Computed volume per atom and net spin moment per atom for crystals of space group P3m1 that contain sulfur

Calculations with GPAW at the PBE+D3(BJ) level yielded the volume per atom and net spin moment per atom reported below for 9 crystals of space group P3m1 that contain sulfur.

```
crystal,volume per atom (Å³),net moment per atom (μB)
TaReMo2S8,17.5,0.04
NbReW2S8,17.5,0.04
Re2TeSeS2,19.2,0.08
V2Pt2TeS7,17.6,0.11
VMoTeS3,18.3,0.11
VWSe2S2,18.2,0.13
VWSeS3,17.5,0.14
V3ReSe2S6,16.9,0.14
NbV3Se4S4,18.4,0.22
```

The volume per atom does not follow the net spin moment per atom in any evident way across this set. A mean volume per atom of 18.4 Å³ is found for the 3 crystals that contain tellurium, against 17.7 Å³ for the remaining crystals. Of all entries, Re2TeSeS2 shows the largest volume per atom, 19.2 Å³, and V3ReSe2S6 the smallest, 16.9 Å³.